Values of formation energy and minimum direct gap were computed with PBEsol in SIESTA for 16 crystals of space group Pmm2. They are listed below.

```
crystal,formation energy (eV/atom),minimum direct gap (eV)
Sr3SbP,-0.92,0.271
Ba3SbP,-0.89,0.289
B4PN3,-0.93,0.293
SrZr2PbS6,-1.55,0.573
CaZr2PbS6,-1.48,0.675
Zr2InAuO6,-2.21,1.073
AlGaInP3,-0.37,1.238
Al2Ga4AsP5,-0.43,1.528
MgZr2PbS6,-1.27,1.594
Zr2ZnPbS6,-1.15,1.623
HfSnPb2O6,-2.06,2.240
Cs2TaNbO6,-2.70,2.644
Ca2LaNbO6,-3.02,2.680
Hf3SnO8,-3.15,2.723
Sr2ZrTiO6,-3.39,2.873
NaZr2BiO6,-2.76,3.291
```

With -0.37 eV/atom, AlGaInP3 has the highest formation energy in the table, while Sr2ZrTiO6 has the lowest, -3.39 eV/atom. The minimum direct gap and the formation energy tend to change in opposite directions: crystals with a larger minimum direct gap mostly have a lower formation energy. The trend is broken by AlGaInP3 and B4PN3. With 1.238 eV, AlGaInP3 has a larger minimum direct gap than B4PN3 with 0.293 eV, but the formation energy of AlGaInP3 (-0.37 eV/atom) is higher than that of B4PN3 (-0.93 eV/atom). The same kind of exception occurs for Al2Ga4AsP5 and SrZr2PbS6. Although Al2Ga4AsP5 has the larger minimum direct gap of the two (1.528 eV against 0.573 eV), its formation energy is higher: -0.43 eV/atom against -1.55 eV/atom. The 7 crystals that contain oxygen have a mean formation energy of -2.76 eV/atom. For the others, the mean is -1.00 eV/atom. The formation energy decreases steadily along MgZr2PbS6 -1.27 eV/atom, CaZr2PbS6 -1.48 eV/atom, SrZr2PbS6 -1.55 eV/atom, in which a single element is replaced by the heavier members of its group.

These results do not indicate whether every listed crystal can be made. Some of the crystals exist only on paper.